For 17 crystals of the CdI2 type I calculated the elastic constant C13 and lattice parameter c with PET-OMat-S, using UPET 0.3.1. The results are in the table below.

```
crystal  C13 (GPa)   c (Å)
TaMo2          184  2.8062
Ta2B           114  5.0322
NaGe2           14  5.0914
SrSi2           24  5.1756
PdTe2           35  5.1826
Nb2Ge          108  5.7868
Ag2F            69  5.7922
VCo2           121  6.1729
Ni2Rh          115  6.2051
Al2Au           83  6.2155
Co2Rh           93  6.2224
VMn2           183  6.2759
CoCu2           86  6.2980
VFe2            85  6.3276
LiCu2           42  6.3679
Cu2Ir          115  6.3856
LiAu2           54  6.8812
```

I looked for a link between elastic constant C13 and lattice parameter c here and did not find a clear one. I would not tell TaMo2 and VMn2 apart by elastic constant C13 (184 GPa and 183 GPa), but their lattice parameter c values, 2.8062 Å and 6.2759 Å, differ clearly.